The table below lists mean nearest-neighbour distance, formation energy and density for 9 crystals of three elements. All values are calculated, using PET-OMat-S+D3(BJ) in UPET 0.3.1.

```
crystal,mean nearest-neighbour distance (Å),formation energy (eV/atom),density (g/cm³)
YAlSe3 (R-3c),2.5730,-1.2158,5.3
Al2GaN3 (Immm),2.0256,-1.0031,5.3
MgCd2Se3 (I-4m2),2.6065,-0.7739,4.9
Si3Ge3N8 (Imm2),1.8547,-0.6367,5.4
CdHg3I8 (P-42m),2.8299,-0.6355,6.0
LiSrH3 (cubic perovskite),2.0208,-0.6197,3.1
BaLiH3 (cubic perovskite),2.1388,-0.6042,4.0
Sn2SeS3 (Pmc2_1),2.6049,-0.4998,4.9
GaIn2N3 (Immm),2.2154,0.0667,8.0
```

I see no clear link between density and formation energy in this table. The highest formation energy in the table belongs to GaIn2N3 (0.0667 eV/atom). The lowest belongs to YAlSe3 (-1.2158 eV/atom). YAlSe3 and Si3Ge3N8 are close in density (5.3 g/cm³, 5.4 g/cm³) but not in formation energy (-1.2158 eV/atom, -0.6367 eV/atom).